A table of band gaps for crystals that contain tellurium

The table lists the band gaps of 8 crystals that contain tellurium, calculated with LDA in GPAW. Structural relaxation preceded these calculations and used PBE+D3(BJ). The mean atomic mass is independent of the calculations, being determined by the formula.

```
crystal       structure  band gap (eV)  mean atomic mass (u)
WTeSe               R3m           0.72                130.14
WMo3Te2Se4S2         Pm           0.68                 92.24
Bi4Te3S3             Cm           0.43                131.49
Bi5SbTe5Se4          Cm           0.16                141.37
HfPtTeSe3          P3m1           0.00                123.01
HfTaTe2Se2           Pm           0.00                128.76
ReMoTe4           P-6m2           0.00                132.09
HfTeSe            P-3m1           0.00                128.35
```

The 3 crystals that contain hafnium have a mean band gap of 0.00 eV, the others one of 0.40 eV. The band gap and the mean atomic mass show no clear relation in this table.